The table lists the band gap and ionisation energy of 7 sheets that contain sulfur. All values were calculated with PBEsol+D3(BJ) in VASP 6.6.1. A separate method, PBE+D3(BJ), was used earlier to relax the structures.

\begin{tabular}{lrrr}
\hline
crystal & form & band gap (eV) & ionisation energy (eV) \\
\hline
Sb2S3 & 3 layers & 0.31 & 5.6 \\
Sb2TeSeS & 3 layers & 0.47 & 5.3 \\
As4Se3S3 & single layer & 0.81 & 5.3 \\
SnSeS & single layer & 0.87 & 6.1 \\
In2SeS & 2 layers & 1.19 & 5.8 \\
SnS2 & 2 layers & 1.43 & 6.7 \\
GaS & 2 layers & 1.99 & 5.9 \\
\hline
\end{tabular}

Crystals with a larger band gap mostly have a higher ionisation energy as well. This is a tendency, not a strict rule. Against this tendency, the ionisation energy of As4Se3S3 (5.3 eV) is lower than that of Sb2S3 (5.6 eV), although As4Se3S3 has a larger band gap (0.81 eV against 0.31 eV). Averaged over the 4 crystals that contain selenium, the ionisation energy is 5.6 eV. Averaged over the others, it is 6.1 eV.